## Computed band gap and volume per atom for crystals that contain sulfur

The table that follows gathers 9 crystals that contain sulfur together with their band gap and volume per atom. The values are not measured but calculated, with rev-vdW-DF2 as implemented in Quantum ESPRESSO 7.5. The mean atomic mass in the table is not a result of the calculations. It follows directly from the chemical formula.

| crystal | band gap (eV) | mean atomic mass (u) | volume per atom (Å³) |
|---|---|---|---|
| SbSI (Pnma) | 1.5 | 93.6 | 30.1 |
| IrSO (P3m1) | 0.0 | 80.1 | 14.4 |
| Zr2Se3S (P3m1) | 0.2 | 75.2 | 24.6 |
| Mo4Te2SeS5 (Cm) | 0.6 | 73.2 | 20.2 |
| ZrHfS4 (C2/m) | 0.8 | 66.3 | 22.3 |
| SnS2 (Ibam) | 1.7 | 60.9 | 29.2 |
| V2ReWS8 (Pmm2) | 0.0 | 60.7 | 17.3 |
| PdS2 (Pbca) | 0.0 | 56.8 | 19.1 |
| ZrS2 (fluorite) | 0.0 | 51.8 | 20.2 |

Of the crystals in the table, SbSI has the largest volume per atom, 30.1 Å³, and IrSO the smallest, 14.4 Å³. There is a tendency, though not a strict one, for the volume per atom to increase with the band gap. A counterexample: Mo4Te2SeS5 (band gap 0.6 eV, volume per atom 20.2 Å³) and Zr2Se3S (band gap 0.2 eV, volume per atom 24.6 Å³). The band gap of Mo4Te2SeS5 is larger, yet its volume per atom is smaller.